## Calculated surface energy, mean nearest-neighbour distance and work function of films with (100) faces

The table below gives the surface energy, mean nearest-neighbour distance and work function of 11 films with (100) faces, all calculated with LDA in CP2K.

| crystal | crystal structure | film | surface energy (J/m²) | mean nearest-neighbour distance (Å) | work function (eV) |
|---|---|---|---|---|---|
| Sn2TeSe(100) | C2/m | 7.1 Å | 0.5 | 2.85 | 4.4 |
| TlNi2S2(100) | I4/mmm | 7.4 Å | 0.7 | 2.35 | 4.7 |
| Al2Ni(100) | C2/m | 12.8 Å | 1.3 | 2.44 | 4.5 |
| Ca2ZnN2(100) | I4/mmm | 7.1 Å | 1.5 | 1.97 | 2.6 |
| LaNi2Ge2(100) | I4/mmm | 4.2 Å | 1.5 | 2.39 | 4.0 |
| CaCo2P2(100) | I4/mmm | 7.6 Å | 1.7 | 2.25 | 4.3 |
| ZrGe(100) | NiAs type | 9.4 Å | 1.7 | 2.67 | 4.4 |
| TiSi(100) | Cmmm | 14.5 Å | 1.9 | 2.58 | 4.0 |
| ZrTiSi2(100) | Pmn2_1 | 5.6 Å | 2.2 | 2.46 | 4.1 |
| ZrCo2Si2(100) | I4/mmm | 5.6 Å | 3.0 | 2.30 | 4.8 |
| Ni2B(100) | I4/mcm | 4.9 Å | 3.3 | 1.94 | 4.5 |

As far as this table goes, knowing the mean nearest-neighbour distance of a crystal tells you little about its work function. Ca2ZnN2(100) and Ni2B(100) have almost the same mean nearest-neighbour distance (1.97 Å and 1.94 Å), but their work function differs clearly (2.6 eV against 4.5 eV).